Below are Debye temperature and Poisson's ratio of 19 crystals that contain molybdenum. All values come from PET-OMat-S calculations run in UPET 0.3.1.

| crystal | structure | elastic Debye temperature (K) | Poisson's ratio |
|---|---|---|---|
| Co2Cu3IrWMo | Pm | 328.1 | 0.356 |
| NiMo | P4/mmm | 427.6 | 0.327 |
| Nb2Cr3Mo | R-3m | 345.3 | 0.386 |
| Ta2WMo3C3N3 | P31m | 557.3 | 0.288 |
| WMo | CsCl type | 399.8 | 0.289 |
| AlMo3C2 | P6_3/mmc | 532.1 | 0.288 |
| Nb3AlAgMo3 | Pmm2 | 321.9 | 0.359 |
| Nb3MoN4 | P-6m2 | 670.8 | 0.279 |
| Ba2CuMoSe6 | I4/m | 187.2 | 0.342 |
| CoRhMo6 | Pm-3 | 395.9 | 0.342 |
| ZrTi2Mo2N5 | C2/m | 546.3 | 0.345 |
| CoNiMo6 | Pm-3 | 415.2 | 0.331 |
| Ti3Mo | Fm-3m | 85.0 | 0.490 |
| Ni6MoSn | P2_1/m | 394.0 | 0.334 |
| AlIrWMo | Pmmm | 355.8 | 0.328 |
| InMo4Se8 | F-43m | 263.1 | 0.296 |
| NiMoSiGe | Pmm2 | 360.5 | 0.360 |
| VMoGe4 | Cmme | 494.0 | 0.196 |
| VMoGe4 | Pmc2_1 | 449.4 | 0.234 |

The Debye temperature ranges from 85.0 K for Ti3Mo to 670.8 K for Nb3MoN4. Crystals with a higher Debye temperature mostly have a lower Poisson's ratio.

The comparison between ZrTi2Mo2N5 and InMo4Se8 breaks the pattern. The Debye temperature is 546.3 K for ZrTi2Mo2N5 and 263.1 K for InMo4Se8, but the Poisson's ratio of ZrTi2Mo2N5, 0.345, is higher than the 0.296 found for InMo4Se8. Crystals that contain nitrogen, 3 in all, show a mean Debye temperature of 591.5 K. For the others the mean is 359.7 K.